**Calculated mean nearest-neighbour distance and formation energy for crystals that contain titanium**

We consider 16 crystals that contain titanium. Their mean nearest-neighbour distance and formation energy were calculated with SevenNet at the SevenNet-l3i5 level and are listed below.

```
crystal,mean nearest-neighbour distance (Å),formation energy (eV/atom)
TiW5 (Cmmm),2.747,-0.056
Ti3VSi8 (C222),2.523,-0.553
ZrTiC (R3m),2.187,-0.655
Ti3MoN2 (Imm2),2.059,-1.112
Ti2AlN (R3m),2.270,-1.194
ZrTiN2 (C2/m),2.171,-1.683
TiN (rock salt),2.125,-1.783
Ca2TiPbO6 (Amm2),2.009,-2.307
Ca2TiSnO6 (P4/mmm),2.116,-2.568
La2Ti2SeO5 (P4/mmm),2.199,-2.815
Sr2Ti2O5 (P4/mmm),2.140,-2.906
YTiAl2O6 (I-42m),1.947,-2.926
HfTiO4 (P-4m2),1.985,-3.161
Sr2HfTiO6 (Amm2),2.091,-3.247
Zr3Hf3Ti2O16 (C2),1.986,-3.309
Hf3TiO8 (Pmm2),1.996,-3.331
```

Of the crystals listed, TiW5 has the largest mean nearest-neighbour distance, 2.747 Å, and YTiAl2O6 the smallest, 1.947 Å. As the formation energy increases, the mean nearest-neighbour distance mostly increases too. Not every pair follows this pattern. For Ti3MoN2 the formation energy is -1.112 eV/atom and for La2Ti2SeO5 it is -2.815 eV/atom, so Ti3MoN2 has the higher formation energy, yet the mean nearest-neighbour distance of Ti3MoN2, 2.059 Å, is smaller than the 2.199 Å of La2Ti2SeO5.